The table holds maximum zone-centre phonon frequency without LO shift, minimum optical phonon frequency and volume per atom for 11 crystals of space group P4/m. The values come from SevenNet-0 calculations run in SevenNet. The mean atomic mass column follows directly from each formula.

| crystal | max. phonon at Γ, no LO shift (cm⁻¹) | min. optical phonon at Γ (cm⁻¹) | volume per atom (Å³) | mean atomic mass (u) |
|---|---|---|---|---|
| Sr2HfTiO6 | 765 | -249.2 | 13.141 | 49.8 |
| La4InSi4Sn | 353 | 49.0 | 25.468 | 90.2 |
| In5Ni4Cu | 191 | 45.3 | 15.848 | 87.2 |
| HfSnPb2O6 | 719 | -73.4 | 14.090 | 80.8 |
| VCrNi8 | 281 | 135.0 | 10.928 | 57.2 |
| Sr2HfSnO6 | 728 | 54.7 | 13.891 | 56.8 |
| Al5Ni4Cu | 314 | 70.6 | 12.300 | 43.3 |
| Ni4CuSn5 | 139 | -66.9 | 16.990 | 89.2 |
| Al5Co4Ni | 336 | 133.3 | 11.708 | 42.9 |
| MnFeMo4B4 | 708 | 110.4 | 10.533 | 53.8 |
| La4InGe4Sn | 182 | 34.2 | 26.668 | 108.0 |

Where the mean atomic mass is higher, the volume per atom is mostly larger too. The tendency fails for VCrNi8 and Sr2HfTiO6. Although VCrNi8 has the higher mean atomic mass (57.2 u against 49.8 u), its volume per atom is smaller (10.928 Å³ against 13.141 Å³). Of all entries, La4InGe4Sn has the largest volume per atom, at 26.668 Å³, and MnFeMo4B4 the smallest, at 10.533 Å³. Where the table gives a negative frequency, read it as imaginary. Such a mode indicates that the structure cannot remain stable in this form.